Mean nearest-neighbour distance, minimum optical phonon frequency and maximum zone-centre phonon frequency without LO shift for crystals of four elements

Below are the mean nearest-neighbour distance, minimum optical phonon frequency and maximum zone-centre phonon frequency without LO shift of 15 crystals of four elements. These were computed, not measured. We used PET-OMat-S as run in UPET 0.3.1.

```
crystal,mean nearest-neighbour distance (Å),min. optical phonon at Γ (cm⁻¹),"max. phonon at Γ, no LO shift (cm⁻¹)"
LaAl2BiO6 (R32),2.03,-95.9,712
AlGa4InN6 (Cmmm),2.10,79.7,658
NbGaGeC (P3m1),2.19,-59.3,812
NbCrSi4N6 (P-3m1),1.97,-162.4,714
ZnCd7Te4S4 (R3m),2.63,15.4,296
CoNiPdPt (P4mm),2.64,92.4,229
Al4Ga3As2N5 (R3m),2.06,29.0,790
AlGa4As2P3 (R3m),2.40,46.0,409
La2AlRuO6 (R-3),2.03,94.4,707
ZrHfNi2Sn2 (R3m),2.64,111.3,224
NiCu2Ru3Mo2 (C222),2.61,26.1,240
VFeNi3Pt3 (P-4m2),2.62,84.4,240
B4Sb2AsP (Pm),2.07,121.1,725
ZrSi7Ge3C5 (Pm),2.01,84.2,869
Li2Zn2AsP (R3m),2.52,83.9,378
```

A larger mean nearest-neighbour distance generally went with a lower maximum zone-centre phonon frequency without LO shift. This was a tendency, not a strict rule. NbGaGeC went against this. Its mean nearest-neighbour distance was larger than that of La2AlRuO6 (2.19 Å against 2.03 Å). Yet its maximum zone-centre phonon frequency without LO shift was higher: 812 cm⁻¹ against 707 cm⁻¹. A negative phonon frequency in the table was not a real negative value. It stood for an imaginary frequency. Imaginary frequencies indicated that the structure was unstable in this form.